**Table of density of states near the Fermi level and degree of spin polarisation near the Fermi level for crystals that contain aluminium**

For 9 crystals that contain aluminium, the density of states near the Fermi level and degree of spin polarisation near the Fermi level were calculated with LDA, using FLEUR MaX-R8.1. The table collects the results. The structures used here come from an earlier relaxation with PBE.

```
crystal            DOS within 0.2 eV of the Fermi level (states/eV per atom)  degree of spin polarisation (%)
AlCo (NiAs type)                                                         1.0                             13.7
Mn2Al2GaGe (P4mm)                                                        0.3                              1.5
La2AlFeO6 (I4/m)                                                         0.3                              9.6
Mn2Al2GaSi (P4mm)                                                        0.3                              0.3
Mn2AlGa2 (Cmmm)                                                          0.7                             25.4
Mn2AlInCo4 (R-3m)                                                        0.7                             65.7
MnAl4Au (I422)                                                           0.5                             10.8
AlCoAg (P3m1)                                                            0.8                             41.2
Gd3AlC (Pm-3m)                                                           0.5                             17.1
```

Mn2AlInCo4 has the highest degree of spin polarisation near the Fermi level in the table, 65.7 %, and Mn2Al2GaSi has the lowest, at 0.3 %. There is a tendency for the degree of spin polarisation near the Fermi level to be higher in crystals whose density of states near the Fermi level is higher. Compare AlCo with Mn2AlInCo4: a higher density of states near the Fermi level for AlCo (1.0 states/eV per atom against 0.7 states/eV per atom) comes with a lower degree of spin polarisation near the Fermi level (13.7 % against 65.7 %). A mean degree of spin polarisation near the Fermi level of 40.2 % holds for the 3 crystals that contain cobalt, against 10.8 % for the rest.